Calculated mean nearest-neighbour distance, elastic constant C44 and transverse speed of sound for crystals of space group P-43m

Let us work through a set of 11 crystals of space group P-43m. Their mean nearest-neighbour distance, elastic constant C44 and transverse speed of sound were calculated with UPET 0.3.1 at the PET-MAD-S 1.6 level and are listed below.

```
crystal	mean nearest-neighbour distance (Å)	C44 (GPa)	transverse speed of sound (km/s)
Li3NbS4	2.3757	1.23	1.40
Ti4GeC3	2.1149	14.32	2.21
In4SbAs3	2.6761	30.68	2.01
InB3Sb4	2.3947	52.80	2.73
In4AsN3	2.2554	56.43	2.52
Zr4PdPt3Ge4	2.6691	63.85	2.29
Hf4PdPt3Ge4	2.6420	75.05	2.13
Ti4PdPt3Ge4	2.5661	78.08	2.59
Si4Ge3C	2.1369	81.94	4.08
Si3SnC4	1.9450	203.31	5.92
SiC7	1.6317	396.15	10.27
```

As a rule, transverse speed of sound and elastic constant C44 move together in this table. A higher transverse speed of sound tends to come with a higher elastic constant C44, though not in every case. An exception appears with InB3Sb4 and Hf4PdPt3Ge4. Although InB3Sb4 has the higher transverse speed of sound (2.73 km/s against 2.13 km/s), its elastic constant C44 of 52.80 GPa is lower than the 75.05 GPa of Hf4PdPt3Ge4. The series Ti4PdPt3Ge4 78.08 GPa, Zr4PdPt3Ge4 63.85 GPa, Hf4PdPt3Ge4 75.05 GPa changes only one element, moving down a group, but the elastic constant C44 neither rises nor falls throughout.